Record of mean nearest-neighbour distance and work function for films that contain silicon

This entry records the mean nearest-neighbour distance and work function of 10 films that contain silicon. The values came from PBE calculations run in VASP.

| crystal | crystal structure | film | mean nearest-neighbour distance (Å) | work function (eV) |
|---|---|---|---|---|
| W2MoSi6(100) | C2/m | 3.9 Å | 2.5186 | 4.497 |
| HfPdSi(010) | Pnma | 7.8 Å | 2.5355 | 4.406 |
| NiPtSiGe(100) | Pmn2_1 | 3.6 Å | 2.3855 | 4.806 |
| Ni3SiGe2(100) | – | 8 Å, Si at the surface | 2.3329 | 4.770 |
| CoPtMo2Si2(110) | – | 8 Å, Pt at the surface | 2.3947 | 4.793 |
| Al2Si(10-10) | CdI2 type | 17.2 Å | 2.7095 | 4.180 |
| PdPtSi2(010) | Pmc2_1 | 12.1 Å | 2.4169 | 4.760 |
| CoSi2(111) | fluorite | 18.6 Å | 2.3113 | 5.098 |
| W3MoSi8(010) | Immm | 11.8 Å | 2.5667 | 4.466 |
| CoNiSi4(100) | C2/m | 18.6 Å | 2.3038 | 4.915 |

Of the crystals in the table, Al2Si(10-10) had the largest mean nearest-neighbour distance (2.7095 Å) and CoNiSi4(100) the smallest mean nearest-neighbour distance (2.3038 Å). Crystals with a larger mean nearest-neighbour distance mostly had a smaller work function. Against this tendency, the work function of NiPtSiGe(100) (4.806 eV) was larger than that of Ni3SiGe2(100) (4.770 eV), even though NiPtSiGe(100) had the larger mean nearest-neighbour distance (2.3855 Å against 2.3329 Å).